For 9 crystals of space group Amm2, band gaps were calculated with PBEsol using Quantum ESPRESSO 7.5. The results are given below. The crystal structures were relaxed with LDA beforehand. The column for mean atomic mass is computed from the formula alone.

| crystal | band gap (eV) | mean atomic mass (u) |
|---|---|---|
| Mg2HfPbO6 | 0.98 | 53.03 |
| Sr2HfPbO6 | 1.06 | 65.69 |
| LiYS2O8 | 5.00 | 24.00 |
| YCuS2O8 | 2.16 | 28.71 |
| YAgS2O8 | 2.84 | 32.41 |
| NaLaZr2O6 | 3.41 | 44.03 |
| VSbO5 | 0.33 | 36.10 |
| NbWB2 | 0.00 | 74.59 |
| YAuS2O8 | 1.64 | 39.83 |

- A larger band gap mostly goes with a lower mean atomic mass in this table.
- Sr2HfPbO6 and VSbO5 do not follow this tendency. Sr2HfPbO6 has the larger band gap (1.06 eV against 0.33 eV), but its mean atomic mass is higher (65.69 u against 36.10 u).
- Along the series YCuS2O8 2.16 eV, YAgS2O8 2.84 eV, YAuS2O8 1.64 eV, where one element moves down its group, the band gap does not change in one direction throughout.